Calculated longitudinal speed of sound, shear modulus and elastic constant C11 for crystals of three elements

For 8 crystals of three elements, the table gives longitudinal speed of sound, shear modulus and elastic constant C11. Everything in it was computed with PBEsol in GPAW.

```
crystal                    longitudinal speed of sound (km/s)  shear modulus (GPa)  C11 (GPa)
Lu3InP (Pm-3m)                                           3.92                46.13     196.12
RbMgF3 (cubic perovskite)                                5.75                47.07     130.87
Ba3GeS4 (Pm-3m)                                          4.41                25.76     114.16
NaCdP (P6_3mc)                                           3.87                16.81      99.79
Zn3PbTe4 (Pm-3m)                                         3.51                26.50      99.28
GaIn2Sb3 (I-4m2)                                         3.69                23.18      80.81
Hg2TeSe (R3m)                                            2.84                13.64      68.66
KPO3 (R3m)                                               2.93                 5.04      37.51
```

Of all the crystals listed, RbMgF3 has the highest longitudinal speed of sound and Hg2TeSe the lowest longitudinal speed of sound: 5.75 km/s and 2.84 km/s, respectively. There is a general tendency for the elastic constant C11 to be higher where the longitudinal speed of sound is higher, with some exceptions.

One exception is RbMgF3 compared with Lu3InP: the longitudinal speed of sound of RbMgF3 is higher (5.75 km/s against 3.92 km/s), but its elastic constant C11 is lower, at 130.87 GPa against 196.12 GPa. Compare Lu3InP (longitudinal speed of sound 3.92 km/s, elastic constant C11 196.12 GPa) with NaCdP (longitudinal speed of sound 3.87 km/s, elastic constant C11 99.79 GPa): close in the first, clearly apart in the second.